This table collects calculated density and volume per atom for 7 crystals with the bcc structure. The method throughout is PBE+SOC, and the program is the unnamed code.

```
crystal,density (g/cm³),volume per atom (Å³)
W,18.90,16.1
Sb,7.42,27.3
Tl,11.00,30.8
Pb,10.72,32.1
Bi,10.67,32.5
Sr,2.70,53.9
K,0.88,74.1
```

Of the crystals listed, W has the highest density, at 18.90 g/cm³, and K has the lowest density, at 0.88 g/cm³. The volume per atom and the density tend to run in opposite directions here. Where the volume per atom is larger, the density is mostly lower. Pb and Sb show an exception. The volume per atom is larger for Pb (32.1 Å³, against 27.3 Å³ for Sb), yet the density of Pb is higher: 10.72 g/cm³ against 7.42 g/cm³. The higher density of Pb compared with Sb, despite its larger volume per atom, comes from the mass of its atoms: on average they weigh 207.2 u, against 121.8 u for Sb.